**Germanium-doped crystals that contain arsenic compared by substitution energy and maximum gap near the Fermi level**

This brief covers 11 germanium-doped crystals that contain arsenic. For each, it gives substitution energy and maximum gap near the Fermi level. The values come from PBE calculations run in GPAW.

| crystal | crystal structure | defect | substitution energy (eV) | max. gap near the Fermi level (eV) |
|---|---|---|---|---|
| AlGa2SbAs2 | Cm | Ge-doped, cell of 36 atoms | 0.612 | 0.291 |
| Al2SbAs | P3m1 | Ge-doped, cell of 36 atoms | 0.639 | 0.258 |
| Al3SbAs2 | I-4m2 | Ge-doped, cell of 30 atoms | 0.923 | 1.035 |
| AlInAs2 | R3m | Ge-doped, −1.2% biaxial strain in the (0001) plane, cell of 28 atoms | 0.926 | 0.249 |
| Al6Sb2As3P | Cm | Ge-doped, cell of 24 atoms | 1.438 | 0.682 |
| Al7As6P | Imm2 | Ge-doped, cell of 28 atoms | 1.663 | 0.848 |
| Al2AsP | P3m1 | Ge-doped, cell of 36 atoms | 1.737 | 0.989 |
| NaMgAs | P4/nmm | Ge-doped, cell of 24 atoms | 1.844 | 0.593 |
| AlAs | zinc blende | Ge-doped, cell of 54 atoms | 1.910 | 1.306 |
| Al4AsP3 | P-4m2 | Ge-doped, +1.5% biaxial strain in the (001) plane, cell of 32 atoms | 2.287 | 1.136 |
| B6As | R-3m | Ge-doped, cell of 28 atoms | 3.020 | 1.800 |

The trend is positive. A larger maximum gap near the Fermi level usually comes with a higher substitution energy. Not every pair fits. For Ge-doped Al3SbAs2, the maximum gap near the Fermi level is 1.035 eV, larger than the 0.593 eV of Ge-doped NaMgAs. Its substitution energy of 0.923 eV is lower than the 1.844 eV of Ge-doped NaMgAs.

A mean maximum gap near the Fermi level of 0.567 eV holds for the 4 crystals that contain antimony. The remaining ones average 0.989 eV. For maximum gap near the Fermi level, Ge-doped B6As leads with 1.800 eV. Ge-doped AlInAs2 comes last with 0.249 eV.

Defects are treated as neutral. The reference for exchanged atoms is the pure elements.